We calculated the density of states near the Fermi level and work function of 13 films that contain titanium with LDA in SIESTA. The table collects the results. All crystal structures were relaxed beforehand with r2SCAN.

```
crystal           crystal structure    film  DOS within 0.2 eV of the Fermi level (states/eV per atom)  work function (eV)
TiTaSi4(010)                   Amm2   3.5 Å                                                        0.9                 4.7
TiW3(100)                      C2/m   8.9 Å                                                        1.0                 4.6
Ti2TaW3(11-20)                 P3m1   4.5 Å                                                        1.5                 4.4
TiAl4Co(010)                   Amm2   3.9 Å                                                        0.7                 4.1
Ti3Pb(0001)                P6_3/mmc   7.1 Å                                                        1.9                 4.0
Ti2In5(100)                  P4/mbm   9.9 Å                                                        1.0                 3.8
TiNbB2(010)                    Amm2   6.5 Å                                                        0.8                 3.7
Zr2Ti2C3N(11-20)               R-3m   4.7 Å                                                        0.4                 3.6
Ti2AlO5(001)                   Cmcm   4.8 Å                                                        0.6                 3.6
Ti3CN2(001)                  I4/mmm  12.7 Å                                                        0.4                 3.2
Ti4CO(110)                   I4_1md   4.9 Å                                                        1.4                 2.8
Ti6NO(10-11)                  P-31c   8.0 Å                                                        1.0                 2.8
ZrTiN(100)                   Pmn2_1   6.3 Å                                                        1.0                 2.7
```

In this set, the work function does not follow the density of states near the Fermi level in any clear way. The mean density of states near the Fermi level is 0.7 states/eV per atom for the 4 crystals that contain nitrogen and 1.1 states/eV per atom for the others.